## Films with (001) faces that contain tantalum and their work function, mean nearest-neighbour distance and density of states near the Fermi level

The table below lists the work function, mean nearest-neighbour distance and density of states near the Fermi level of 16 films with (001) faces that contain tantalum, calculated with PBEsol in VASP 6.6.1.

| crystal | crystal structure | film | work function (eV) | mean nearest-neighbour distance (Å) | DOS within 0.2 eV of the Fermi level (states/eV per atom) |
|---|---|---|---|---|---|
| HfTaC2(001) | – | 9 Å, Hf at the surface | 3.44 | 2.20 | 0.255 |
| TaNb2C3(001) | I4/mmm | 20.0 Å | 3.69 | 2.18 | 0.316 |
| Zr2TaC2N(001) | I4/mmm | 13.7 Å | 3.11 | 2.19 | 0.341 |
| Ta4GaSe8(001) | F-43m | 15.5 Å | 4.63 | 2.48 | 0.374 |
| TaB(001) | Cmcm | 4.7 Å | 3.98 | 2.06 | 0.385 |
| TaP4(001) | C2/c | 11.1 Å | 4.90 | 2.25 | 0.392 |
| HfTa2Si6(001) | C222 | 13.3 Å | 4.23 | 2.58 | 0.441 |
| HfTa2Pt2Si4(001) | – | 13 Å, Pt at the surface | 4.93 | 2.60 | 0.571 |
| TaNi3(001) | Pmmn | 13.5 Å | 4.47 | 2.48 | 0.600 |
| TaNi2(001) | I4/mmm | 11.7 Å | 5.16 | 2.55 | 0.621 |
| TaW6(001) | C2/m | 7.0 Å | 4.14 | 2.62 | 0.774 |
| Ta4InTe4Se4(001) | F-43m | 5.5 Å | 4.51 | 2.61 | 0.776 |
| Hf3TaPd3Si2(001) | – | 11 Å, Ta at the surface | 3.87 | 2.56 | 0.876 |
| TaW2Mo(001) | C2/c | 6.8 Å | 4.78 | 2.69 | 0.967 |
| TaNbW(001) | – | 10 Å, Ta at the surface | 4.14 | 2.72 | 1.077 |
| Ta(001) | bcc | 11.5 Å | 3.89 | 2.79 | 1.086 |

The density of states near the Fermi level ranges from 0.255 states/eV per atom for HfTaC2(001) up to 1.086 states/eV per atom for Ta(001). Where the mean nearest-neighbour distance is larger, the density of states near the Fermi level is usually higher too. One pair that goes against it is HfTaC2(001) (mean nearest-neighbour distance 2.20 Å, density of states near the Fermi level 0.255 states/eV per atom) and TaB(001) (mean nearest-neighbour distance 2.06 Å, density of states near the Fermi level 0.385 states/eV per atom). HfTaC2(001) has the larger mean nearest-neighbour distance, yet its density of states near the Fermi level is lower. HfTa2Si6(001) and TaNi3(001) also break the trend. Of the two, HfTa2Si6(001) has the larger mean nearest-neighbour distance, 2.58 Å compared with 2.48 Å, yet its density of states near the Fermi level, 0.441 states/eV per atom, is lower than that of TaNi3(001), 0.600 states/eV per atom. The 3 crystals that contain tungsten have a mean density of states near the Fermi level of 0.939 states/eV per atom, the others one of 0.541 states/eV per atom. Compare HfTa2Si6(001) and Hf3TaPd3Si2(001): the mean nearest-neighbour distance is almost equal (2.58 Å against 2.56 Å), while the density of states near the Fermi level is 0.441 states/eV per atom against 0.876 states/eV per atom.